The longitudinal speed of sound, elastic constant C11, transverse speed of sound and Poisson's ratio of 19 crystals of two elements are given below. Each value is a calculated result. The calculations used PBEsol in VASP 6.6.1.

| crystal | structure | longitudinal speed of sound (km/s) | C11 (GPa) | transverse speed of sound (km/s) | Poisson's ratio |
|---|---|---|---|---|---|
| NbSi2 | P6_222 | 8.201 | 372.1 | 5.09 | 0.1874 |
| RuSi | CsCl type | 7.110 | 543.6 | 3.72 | 0.3111 |
| Co2Mo | cubic Laves | 6.660 | 438.4 | 3.66 | 0.2834 |
| NbRh3 | Cu3Au type | 6.556 | 447.1 | 3.75 | 0.2561 |
| Rh5Mo | P-62m | 6.284 | 506.6 | 3.35 | 0.3016 |
| CuRu3 | P-6m2 | 6.253 | 518.2 | 3.39 | 0.2920 |
| GaP | zinc blende | 6.114 | 134.4 | 3.57 | 0.2408 |
| VIr3 | Cu3Au type | 5.950 | 595.5 | 3.54 | 0.2272 |
| SiGe3 | P-4m2 | 5.596 | 153.4 | 3.39 | 0.2103 |
| GaRh | P2_13 | 5.349 | 295.0 | 2.69 | 0.3304 |
| WC | wurtzite | 5.274 | 353.1 | 2.18 | 0.3965 |
| ZnSe | rock salt | 4.535 | 140.4 | 2.43 | 0.2994 |
| Ge3Sn | P-4m2 | 4.450 | 112.4 | 2.60 | 0.2411 |
| EuS | rock salt | 4.332 | 168.1 | 2.63 | 0.2084 |
| Ga2Cu | P4/mmm | 4.218 | 147.1 | 2.11 | 0.3322 |
| AgS | zinc blende | 3.845 | 75.2 | 0.94 | 0.4682 |
| NaZn3 | Cu3Au type | 3.578 | 61.0 | 1.83 | 0.3220 |
| NaAu2 | cubic Laves | 3.347 | 118.4 | 1.66 | 0.3360 |
| La3Pb | Cu3Au type | 3.077 | 68.5 | 1.72 | 0.2715 |

Crystals with a higher longitudinal speed of sound mostly have a higher elastic constant C11 as well. This is a tendency, not a strict rule. NbSi2 and VIr3 go against this tendency. NbSi2 has the higher longitudinal speed of sound, 8.201 km/s against 5.950 km/s. Yet its elastic constant C11 is lower, 372.1 GPa against 595.5 GPa. Compare also GaP with WC. The longitudinal speed of sound is higher for GaP, at 6.114 km/s against 5.274 km/s. The elastic constant C11 does not follow. For GaP it is 134.4 GPa, and for WC it is 353.1 GPa, so it is lower for GaP.